### Summary of maximum shift of a host atom and outward shift of the neighbours in point defects in crystals that contain titanium

PET-OMat-S calculations in UPET 0.3.1 give the maximum shift of a host atom and outward shift of the neighbours shown below for 20 point defects in crystals that contain titanium.

| crystal | crystal structure | defect | max. shift of a host atom (Å) | mean outward shift of neighbours (Å) |
|---|---|---|---|---|
| Ti2AlC | P6_3/mmc | Al-on-C antisite, cell of 32 atoms | 0.3 | 0.262 |
| Ba2SrTi3O9 | Amm2 | Ti vacancy (site 2 of 2), cell of 29 atoms | 0.4 | 0.195 |
| TiNbRu2O8 | Cmm2 | Ru vacancy (site 1 of 2), cell of 23 atoms | 0.3 | 0.153 |
| Hf2Ti4C3N3 | Cm | C vacancy (site 3 of 3), cell of 23 atoms | 0.1 | 0.096 |
| BaSrTi2O6 | I4mm | O vacancy (site 1 of 2), cell of 29 atoms | 0.3 | 0.095 |
| HfTi3N4 | P4/mmm | Ti vacancy (site 1 of 2), cell of 31 atoms | 0.1 | 0.075 |
| Ti8C5 | R-3m | C vacancy (site 3 of 3), cell of 25 atoms | 0.1 | 0.064 |
| Ti4CN3 | R-3m | Ti vacancy (next to 3 C and 3 N), cell of 31 atoms | 0.1 | 0.057 |
| TiN | rock salt | Ti vacancy, cell of 31 atoms | 0.1 | 0.039 |
| TiVO4 | Cmmm | Ti-on-V antisite, +1% biaxial strain in the (001) plane, cell of 24 atoms | 0.0 | 0.008 |
| TiAlMoC | P-6m2 | Ti vacancy, cell of 31 atoms | 0.1 | 0.006 |
| Ti3CN2 | P-3m1 | C-on-N antisite, cell of 24 atoms | 0.0 | -0.011 |
| TiAl2 | Cmmm | Al vacancy (site 3 of 3), cell of 35 atoms | 0.1 | -0.011 |
| TiNbAl12W2 | Pmmm | W vacancy, cell of 31 atoms | 0.1 | -0.027 |
| TiTaAl2 | Pmmm | Ti vacancy, cell of 31 atoms | 0.1 | -0.028 |
| Ti3Ga | P6_3/mmc | Ti vacancy, cell of 23 atoms | 0.2 | -0.035 |
| TiNb3Co8 | P-4m2 | Nb vacancy (next to 12 Co and 4 Nb), cell of 23 atoms | 0.3 | -0.049 |
| TiNiGe | Pnma | Ge vacancy, cell of 23 atoms | 0.2 | -0.126 |
| Ti2MnSnO6 | R3 | Mn-on-Sn antisite, cell of 40 atoms | 0.3 | -0.131 |
| TiNb | Cmmm | Nb vacancy, cell of 31 atoms | 0.2 | -0.165 |

The outward shift of the neighbours spans from -0.165 Å for the Nb vacancy in TiNb to 0.262 Å for the Al-on-C antisite in Ti2AlC. The maximum shift of a host atom and the outward shift of the neighbours show no clear relation in this table.